The calculations used PET-OMAD-S in UPET and cover 16 elemental crystals. For each, the table gives the Poisson's ratio, longitudinal speed of sound and maximum zone-centre phonon frequency without LO shift.

| crystal | Poisson's ratio | longitudinal speed of sound (km/s) | max. phonon at Γ, no LO shift (cm⁻¹) |
|---|---|---|---|
| C (diamond) | 0.0946 | 17.208 | 1272 |
| Li (hcp) | 0.3436 | 5.756 | 326 |
| Ge (diamond) | 0.2454 | 4.698 | 284 |
| Ge (P4_32_12) | 0.2358 | 4.132 | 274 |
| Rh (hcp) | 0.3063 | 6.140 | 244 |
| Ga (Cmce) | 0.2999 | 3.890 | 237 |
| Pd (hcp) | 0.4174 | 4.465 | 225 |
| Os (hcp) | 0.2429 | 5.552 | 225 |
| Rh (R-3m) | 0.2723 | 6.236 | 221 |
| Pd (R-3m) | 0.4229 | 4.450 | 197 |
| Sn (diamond) | 0.3076 | 3.424 | 183 |
| Sn (P6_3/mmc) | 0.3195 | 3.330 | 181 |
| Au (P6_3/mmc) | 0.4357 | 3.144 | 145 |
| Te (P3_121) | 0.1795 | 3.222 | 129 |
| Bi (R-3m) | 0.3160 | 2.300 | 91 |
| Ba (hcp) | 0.2300 | 1.783 | 68 |

The highest maximum zone-centre phonon frequency without LO shift in the table belongs to C, at 1272 cm⁻¹, and the lowest maximum zone-centre phonon frequency without LO shift to Ba, at 68 cm⁻¹. Crystals with a higher longitudinal speed of sound tend to have a higher maximum zone-centre phonon frequency without LO shift as well. Rh (R-3m) and Ge (P4_32_12) run against this tendency. Rh (R-3m) has the higher longitudinal speed of sound of the two (6.236 km/s against 4.132 km/s), yet its maximum zone-centre phonon frequency without LO shift is lower (221 cm⁻¹ against 274 cm⁻¹).